**Mean nearest-neighbour distance and density of states near the Fermi level of crystals of space group I4/mmm**

This table covers 7 crystals of space group I4/mmm. The columns give mean nearest-neighbour distance and density of states near the Fermi level, calculated with r2SCAN+rVV10 in the unnamed code.

| crystal | mean nearest-neighbour distance (Å) | DOS within 0.2 eV of the Fermi level (states/eV per atom) |
|---|---|---|
| InNi4Sn2Sb | 2.588 | 0.62 |
| InNi2Cu | 2.581 | 0.35 |
| Ni4AgSn2Sb | 2.555 | 0.63 |
| V7Ir | 2.548 | 0.87 |
| YPd2Si2 | 2.532 | 0.46 |
| Cu8W | 2.457 | 0.44 |
| YNi2Si2 | 2.434 | 0.58 |

The density of states near the Fermi level varies without clear relation to the mean nearest-neighbour distance.